For 9 crystals that contain tin, the longitudinal speed of sound and volume per atom were computed with SevenNet-l3i5 in SevenNet, and the results appear in the table.

| crystal | structure | longitudinal speed of sound (km/s) | volume per atom (Å³) |
|---|---|---|---|
| Si3SnO8 | P2 | 9.0 | 8.9 |
| SiGeSnN4 | I2_12_12_1 | 7.2 | 12.2 |
| HfGe2SnO8 | P-1 | 6.8 | 11.2 |
| Ba2ZrSnO6 | P4/mmm | 6.4 | 15.0 |
| HfGe2SnO8 | I-4 | 6.2 | 10.7 |
| Cd4SiSnO8 | P2/m | 5.5 | 12.3 |
| Cu2SnS3 | Cm | 4.4 | 20.6 |
| MgAg2SnS4 | Ama2 | 4.1 | 24.6 |
| HfSn3Se2S6 | C2 | 3.4 | 25.1 |

Crystals with a higher longitudinal speed of sound mostly had a smaller volume per atom. A counterexample came from SiGeSnN4 and HfGe2SnO8 (I-4): with 7.2 km/s the longitudinal speed of sound of SiGeSnN4 was higher than the 6.2 km/s of HfGe2SnO8 (I-4), but its volume per atom of 12.2 Å³ was larger than 10.7 Å³. The mean longitudinal speed of sound was 4.0 km/s for the 3 crystals that contain sulfur and 6.8 km/s for the remainder. At one end of the range was Si3SnO8, with a longitudinal speed of sound of 9.0 km/s. At the other was HfSn3Se2S6, with 3.4 km/s.